### Calculated band gap, ionisation energy and electron affinity of films that contain oxygen

The table lists band gap, ionisation energy and electron affinity for 13 films that contain oxygen, calculated with PBE+D3(BJ) in CP2K. Geometries come from an earlier relaxation with PBEsol.

```
crystal           crystal structure    film  band gap (eV)  ionisation energy (eV)  electron affinity (eV)
SnSiO4(100)                     I-4  10.5 Å          2.573                   8.089                   5.516
In2Si2O7(110)                  C2/m   5.2 Å          2.061                   7.383                   5.322
SiGeO4(001)                    P2_1  14.1 Å          2.879                   8.029                   5.150
AlGaO3(11-20)                   R3c   4.9 Å          2.048                   6.895                   4.847
MgZn5O6(100)                     C2   9.7 Å          1.527                   6.134                   4.607
Ag2O(111)                     Pn-3m   8.2 Å          0.542                   5.101                   4.560
Mg2As2O7(110)                  C2/m  10.2 Å          3.197                   7.663                   4.466
Mg2ZnCdO4(11-20)               R-3m   6.1 Å          0.636                   4.848                   4.212
AlInO3(100)                    C2/m  12.6 Å          2.542                   6.715                   4.173
MgZn3O4(11-20)                  R3m   4.8 Å          1.828                   5.704                   3.876
MgZnO2(11-20)                   R3m   9.7 Å          1.885                   5.595                   3.710
Bi2SeO2(101)                 I4/mmm   3.7 Å          1.572                   5.061                   3.488
MgO(110)                  rock salt  22.3 Å          2.137                   4.767                   2.630
```

Crystals with a higher ionisation energy tend to have a larger electron affinity. An exception: AlInO3(100) has a higher ionisation energy than Ag2O(111) (6.715 eV against 5.101 eV), yet its electron affinity is smaller (4.173 eV against 4.560 eV).